# Crystals of space group I4_1md: maximum zone-centre phonon frequency without LO shift and elastic constant C33

Below are 6 crystals of space group I4_1md. For each, maximum zone-centre phonon frequency without LO shift and elastic constant C33 were calculated with PBEsol, using GPAW.

```
crystal  max. phonon at Γ, no LO shift (cm⁻¹)  C33 (GPa)
SnSiO4                                    855      569.4
ScTaO4                                    847      438.6
WP                                        451      348.5
TaP                                       410      304.4
TaAs                                      257      254.4
SiCO4                                    2425      186.4
```

Here the elastic constant C33 says little about the maximum zone-centre phonon frequency without LO shift. No clear trend is seen. Of the crystals in the table, 3 contain oxygen. Mean maximum zone-centre phonon frequency without LO shift of this group: 1376 cm⁻¹. Mean maximum zone-centre phonon frequency without LO shift of the others: 373 cm⁻¹.